Using VASP with PBEsol, we computed the change in volume per atom and maximum atomic spin moment of 9 point defects in crystals that contain silicon. The results are listed in the table.

```
crystal	crystal structure	defect	change in volume (%)	max. spin moment of an atom (μB)
Si5GeN8	I-4	B-doped, cell of 28 atoms	-2.571	0.08
Sc2Si2O7	C2/m	Sr-doped, cell of 33 atoms	3.447	0.16
Mg2SiGeN4	P2_1	S-doped, cell of 32 atoms	4.200	0.19
MgSiO3	C2/m	16.7% Sb	10.368	0.25
SiGe2SnO8	Imm2	16.7% B	0.439	0.28
SiN2	Pa-3	Se-doped, cell of 24 atoms	8.971	0.28
Si2GeSnO8	Immm	Ta-doped, cell of 48 atoms	0.195	0.58
TiSiO4	F-43m	6.25% F	1.833	0.62
WSiC2	R3m	25% Fe	-2.556	2.03
```

I looked for a link between change in volume per atom and maximum atomic spin moment but found none that was clear in these data. B-doped Si5GeN8 (−2.571 %) and WSiC2 with 25% Fe (−2.556 %) were nearly matched in change in volume per atom, but not in maximum atomic spin moment, where B-doped Si5GeN8 had 0.08 μB and WSiC2 with 25% Fe had 2.03 μB. WSiC2 with 25% Fe came out with the largest maximum atomic spin moment, 2.03 μB, and B-doped Si5GeN8 with the smallest maximum atomic spin moment, 0.08 μB.